# Calculated surface energy relative to the bulk and H2, electron affinity and band gap of films that contain germanium

The table summarizes PBE results from VASP 6.6.1 for the surface energy relative to the bulk and H2, electron affinity and band gap of 10 films that contain germanium.

```json
[
  {"crystal": "GeSn(110)", "crystal structure": "zinc blende", "film": "6.5 Å, H-capped", "surface energy against bulk and H2 (J/m²)": 0.4, "electron affinity (eV)": 3.841, "band gap (eV)": 0.836},
  {"crystal": "SiGe4(100)", "crystal structure": "C2/m", "film": "11.6 Å, H-capped", "surface energy against bulk and H2 (J/m²)": 0.4, "electron affinity (eV)": 3.777, "band gap (eV)": 0.857},
  {"crystal": "Ge2Sn(11-20)", "crystal structure": "P-3m1", "film": "8.6 Å, H-capped", "surface energy against bulk and H2 (J/m²)": 0.3, "electron affinity (eV)": 3.877, "band gap (eV)": 0.671},
  {"crystal": "Si2GeSn3(010)", "crystal structure": "Imm2", "film": "4.3 Å, H-capped", "surface energy against bulk and H2 (J/m²)": 0.3, "electron affinity (eV)": 3.905, "band gap (eV)": 0.603},
  {"crystal": "Si3Ge2(100)", "crystal structure": "C2/m", "film": "17.1 Å, H-capped", "surface energy against bulk and H2 (J/m²)": 0.3, "electron affinity (eV)": 3.731, "band gap (eV)": 0.839},
  {"crystal": "Si2Ge3Sn(100)", "crystal structure": "Pmn2_1", "film": "6.2 Å, H-capped", "surface energy against bulk and H2 (J/m²)": 0.3, "electron affinity (eV)": 3.339, "band gap (eV)": 1.412},
  {"crystal": "SiGe2Sn(11-20)", "crystal structure": "R3m", "film": "6.3 Å, H-capped", "surface energy against bulk and H2 (J/m²)": 0.2, "electron affinity (eV)": 3.546, "band gap (eV)": 1.189},
  {"crystal": "SiGe(110)", "crystal structure": "zinc blende", "film": "7.9 Å, H-capped", "surface energy against bulk and H2 (J/m²)": 0.2, "electron affinity (eV)": 3.347, "band gap (eV)": 1.276},
  {"crystal": "Si3Ge2Sn(11-20)", "crystal structure": "P3m1", "film": "6.1 Å, H-capped", "surface energy against bulk and H2 (J/m²)": 0.1, "electron affinity (eV)": 3.307, "band gap (eV)": 1.461},
  {"crystal": "Si3Ge(010)", "crystal structure": "Cc", "film": "6.7 Å, H-capped", "surface energy against bulk and H2 (J/m²)": 0.1, "electron affinity (eV)": 3.708, "band gap (eV)": 0.643}
]
```

In this set the electron affinity and the band gap pull in opposite directions: where the electron affinity is larger, the band gap is mostly smaller. Still, there are departures from the trend, such as GeSn(110) and Si3Ge(010). Here GeSn(110) has the larger electron affinity, at 3.841 eV against 3.708 eV, while its band gap is larger, at 0.836 eV against 0.643 eV. The electron affinity spans from 3.307 eV for Si3Ge2Sn(11-20) up to 3.905 eV for Si2GeSn3(010).